In the table that follows, 12 crystals with the half-Heusler structure are listed together with their longitudinal speed of sound, Poisson's ratio, transverse speed of sound and elastic constant C44. These values were not measured but calculated, with WC in GPAW.

| crystal | longitudinal speed of sound (km/s) | Poisson's ratio | transverse speed of sound (km/s) | C44 (GPa) |
|---|---|---|---|---|
| ScNiBi | 4.53 | 0.253 | 2.61 | 56.7 |
| ScPdAs | 5.12 | 0.341 | 2.51 | 59.4 |
| ScNiSb | 5.58 | 0.239 | 3.27 | 70.3 |
| ZrCoAs | 6.06 | 0.275 | 3.38 | 83.0 |
| ScPdP | 5.68 | 0.353 | 2.70 | 62.0 |
| ZrNiSn | 5.50 | 0.254 | 3.16 | 72.0 |
| HfNiGe | 5.13 | 0.264 | 2.90 | 91.6 |
| HfNiSn | 4.86 | 0.251 | 2.80 | 78.7 |
| ZrCoP | 6.72 | 0.289 | 3.66 | 82.6 |
| HfInAu | 4.05 | 0.305 | 2.15 | 68.5 |
| ScNiP | 6.97 | 0.272 | 3.90 | 79.0 |
| TiInAu | 4.31 | 0.332 | 2.16 | 56.2 |

The highest longitudinal speed of sound in the table was that of ScNiP, 6.97 km/s, and the lowest was that of HfInAu, 4.05 km/s. The transverse speed of sound and the longitudinal speed of sound went largely together: a higher transverse speed of sound usually came with a higher longitudinal speed of sound. One exception was ZrNiSn: its transverse speed of sound was higher than that of ScPdP (3.16 km/s against 2.70 km/s), yet its longitudinal speed of sound, 5.50 km/s, was lower than the 5.68 km/s of ScPdP. Crystals that contain phosphorus, of which there were 3, had a mean longitudinal speed of sound of 6.46 km/s, compared with 5.02 km/s for all others.